The density, maximum zone-centre phonon frequency without LO shift, volume per atom and bulk modulus of crystals that contain mercury

For 15 crystals that contain mercury, the density, maximum zone-centre phonon frequency without LO shift, volume per atom and bulk modulus were calculated with PBEsol using the unnamed code, and the results are gathered in the following table.

```json
[
  {"crystal": "Hg2TeSe", "structure": "P3m1", "density (g/cm³)": 8.0, "max. phonon at Γ, no LO shift (cm⁻¹)": 160.6, "volume per atom (Å³)": 31.67, "bulk modulus (GPa)": 45.40},
  {"crystal": "Hg4TeSe3", "structure": "P3m1", "density (g/cm³)": 8.0, "max. phonon at Γ, no LO shift (cm⁻¹)": 172.2, "volume per atom (Å³)": 30.25, "bulk modulus (GPa)": 47.98},
  {"crystal": "ZnCd3HgSe5", "structure": "Cm", "density (g/cm³)": 6.1, "max. phonon at Γ, no LO shift (cm⁻¹)": 208.6, "volume per atom (Å³)": 27.00, "bulk modulus (GPa)": 53.76},
  {"crystal": "Zn2HgTe2Se", "structure": "P3m1", "density (g/cm³)": 6.5, "max. phonon at Γ, no LO shift (cm⁻¹)": 213.7, "volume per atom (Å³)": 28.13, "bulk modulus (GPa)": 50.52},
  {"crystal": "Zn5HgTe3Se3", "structure": "P3m1", "density (g/cm³)": 6.1, "max. phonon at Γ, no LO shift (cm⁻¹)": 230.7, "volume per atom (Å³)": 26.08, "bulk modulus (GPa)": 53.15},
  {"crystal": "Hg6Te3SeS2", "structure": "P31m", "density (g/cm³)": 7.9, "max. phonon at Γ, no LO shift (cm⁻¹)": 249.4, "volume per atom (Å³)": 30.41, "bulk modulus (GPa)": 46.94},
  {"crystal": "CdHgTeS", "structure": "R3m", "density (g/cm³)": 6.6, "max. phonon at Γ, no LO shift (cm⁻¹)": 256.8, "volume per atom (Å³)": 29.54, "bulk modulus (GPa)": 47.57},
  {"crystal": "Hg5Se2S3", "structure": "I-4m2", "density (g/cm³)": 7.8, "max. phonon at Γ, no LO shift (cm⁻¹)": 258.0, "volume per atom (Å³)": 26.71, "bulk modulus (GPa)": 56.57},
  {"crystal": "Hg6SeS5", "structure": "P3m1", "density (g/cm³)": 7.7, "max. phonon at Γ, no LO shift (cm⁻¹)": 279.4, "volume per atom (Å³)": 25.94, "bulk modulus (GPa)": 57.94},
  {"crystal": "HgS", "structure": "wurtzite", "density (g/cm³)": 7.6, "max. phonon at Γ, no LO shift (cm⁻¹)": 284.0, "volume per atom (Å³)": 25.37, "bulk modulus (GPa)": 59.87},
  {"crystal": "Mg2Hg2TeSe3", "structure": "R3m", "density (g/cm³)": 5.8, "max. phonon at Γ, no LO shift (cm⁻¹)": 301.6, "volume per atom (Å³)": 29.08, "bulk modulus (GPa)": 45.33},
  {"crystal": "Mg4Hg2Te3Se3", "structure": "P3m1", "density (g/cm³)": 5.1, "max. phonon at Γ, no LO shift (cm⁻¹)": 304.6, "volume per atom (Å³)": 30.20, "bulk modulus (GPa)": 41.98},
  {"crystal": "Zn3HgSe2S2", "structure": "P3m1", "density (g/cm³)": 5.8, "max. phonon at Γ, no LO shift (cm⁻¹)": 327.6, "volume per atom (Å³)": 22.24, "bulk modulus (GPa)": 65.96},
  {"crystal": "Ag2HgGeSe2S2", "structure": "Fmm2", "density (g/cm³)": 6.1, "max. phonon at Γ, no LO shift (cm⁻¹)": 336.5, "volume per atom (Å³)": 24.08, "bulk modulus (GPa)": 59.99},
  {"crystal": "MgHg2S3", "structure": "Imm2", "density (g/cm³)": 5.9, "max. phonon at Γ, no LO shift (cm⁻¹)": 344.1, "volume per atom (Å³)": 24.33, "bulk modulus (GPa)": 58.97}
]
```

Looking across the table, the maximum zone-centre phonon frequency without LO shift is mostly lower where the density is higher, even if this does not hold for every pair of crystals. Hg5Se2S3 runs against this tendency: its density of 7.8 g/cm³ is higher than that of ZnCd3HgSe5 (6.1 g/cm³), yet its maximum zone-centre phonon frequency without LO shift, 258.0 cm⁻¹, is higher than the 208.6 cm⁻¹ found for ZnCd3HgSe5.

Whether all of these crystals can be prepared is not something these calculations reveal, and several of them exist so far only on paper.